# Density and maximum atomic spin moment across crystals of three elements

For 7 crystals of three elements, the table gives density and maximum atomic spin moment. Everything in it was computed with PBE+D3(BJ) in GPAW 26.7.0. The mean atomic mass column comes straight from the formula, not from the calculations.

```
crystal   structure  density (g/cm³)  max. spin moment of an atom (μB)  mean atomic mass (u)
TiIrBr6        C2/c            5.644                               0.7                  89.9
VTeSe         P-6m2            6.702                               0.8                  85.8
Hf2VS6         C2/m            5.546                               1.0                  66.7
HfVCl8           P2            3.340                               1.0                  51.3
NiBrCl          R3m            4.515                               1.4                  58.0
VOF            Pmmn            4.266                               1.8                  28.6
Mn5SbO12       C2/m            4.785                               2.8                  32.7
```

Going up in maximum atomic spin moment, the mean atomic mass mostly goes down: a larger maximum atomic spin moment tends to come with a lower mean atomic mass. NiBrCl and HfVCl8 go against it. The maximum atomic spin moment of NiBrCl is larger than that of HfVCl8 (1.4 μB and 1.0 μB), but the mean atomic mass of NiBrCl is higher: 58.0 u compared with 51.3 u. Of all the crystals listed, Mn5SbO12 has the largest maximum atomic spin moment and TiIrBr6 the smallest maximum atomic spin moment: 2.8 μB and 0.7 μB, respectively.